### Calculated mean nearest-neighbour distance, density and Debye temperature for crystals of two elements

For 6 crystals of two elements, the table gives the mean nearest-neighbour distance, density and Debye temperature as calculated with revPBE in ABINIT.

```
crystal,mean nearest-neighbour distance (Å),density (g/cm³),elastic Debye temperature (K)
AlIr (CsCl type),2.6201,13.1,365
AlRh (CsCl type),2.6113,7.9,466
MgSe (rock salt),2.7749,4.0,371
MgO (rock salt),2.1443,3.4,872
SiC3 (P-4m2),1.7015,3.3,1441
Si3C5 (P-43m),1.7513,3.2,1271
```

The Debye temperature ranges from 365 K for AlIr to 1441 K for SiC3. A larger mean nearest-neighbour distance mostly goes with a lower Debye temperature in this table. The tendency does not hold for MgSe and AlIr: MgSe has the larger mean nearest-neighbour distance, 2.7749 Å against 2.6201 Å, but a higher Debye temperature, 371 K against 365 K.